Computed data for carbon-doped crystals: change in volume per atom, distance to the site's neighbours and substitution energy

For 7 carbon-doped crystals, the table gives the change in volume per atom, distance to the site's neighbours and substitution energy as calculated with MACE-MPA-0 in MACE.

| crystal | crystal structure | defect | change in volume (%) | mean distance to neighbours (Å) | substitution energy (eV) |
|---|---|---|---|---|---|
| In6As5P | P3m1 | C-doped, cell of 48 atoms | -2.1 | 2.2925 | 2.881 |
| Zr3O | R-3c | C-doped, cell of 32 atoms | 0.1 | 2.2817 | 4.161 |
| HfO2 | P4_2/mnm | C-doped, cell of 24 atoms | 1.0 | 2.1301 | 8.414 |
| TiN | rock salt | C-doped, cell of 32 atoms | 0.2 | 2.0966 | 1.394 |
| AlN | wurtzite | C-doped, +0.75% biaxial strain in the (0001) plane, cell of 36 atoms | 0.1 | 1.9140 | 3.541 |
| Si3Ge3N8 | R-3m | C-doped, cell of 28 atoms | 1.2 | 1.9103 | 2.711 |
| Si9Ge3N16 | P1 | C-doped, cell of 28 atoms | 1.1 | 1.7952 | 2.696 |

Where the change in volume per atom is larger, the distance to the site's neighbours is mostly smaller. Against this tendency, C-doped HfO2 has a larger change in volume per atom than C-doped AlN (1.0 % and 0.1 %) and still a larger distance to the site's neighbours (2.1301 Å and 1.9140 Å). For the 4 crystals that contain nitrogen, the mean change in volume per atom is 0.7 %, compared with -0.3 % for the rest. All defects are neutral. Their energies are given for exchange of atoms with the pure elements.